Calculated change in volume per atom and distance to the site's neighbours of point defects in crystals that contain copper

The table lists the calculated change in volume per atom and distance to the site's neighbours of 9 point defects in crystals that contain copper. All values were obtained with PET-OMat-S in UPET.

| crystal | crystal structure | defect | change in volume (%) | mean distance to neighbours (Å) |
|---|---|---|---|---|
| Ni2Cu3 | R-3m | 25% Pt | 6.30 | 2.6452 |
| CuAgO | Cmme | Pb-doped, cell of 24 atoms | 2.97 | 2.4451 |
| Al6CuAg | Pmmm | Zn-doped, cell of 32 atoms | 0.99 | 2.8050 |
| BaCu2O2 | I4_1/amd | 12.5% H | 0.67 | 1.6119 |
| Al5CuWMo | P4/mmm | Ti-doped, cell of 32 atoms | 0.50 | 2.7155 |
| Cu2HgGeS4 | I-42m | In-doped, +1.5% biaxial strain in the (001) plane, cell of 32 atoms | 0.39 | 2.5546 |
| Cu4SnN4 | P-43m | 12.5% C | 0.32 | 2.0492 |
| Mg2CuAgAs2 | P-4m2 | P-doped, cell of 24 atoms | -1.02 | 2.7192 |
| CuAsS | Pnma | 25% P | -2.57 | 2.3225 |

A systematic dependence of the distance to the site's neighbours on the change in volume per atom cannot be identified from these data. Of the crystals listed, Zn-doped Al6CuAg has the largest distance to the site's neighbours (2.8050 Å) and BaCu2O2 with 12.5% H the smallest distance to the site's neighbours (1.6119 Å).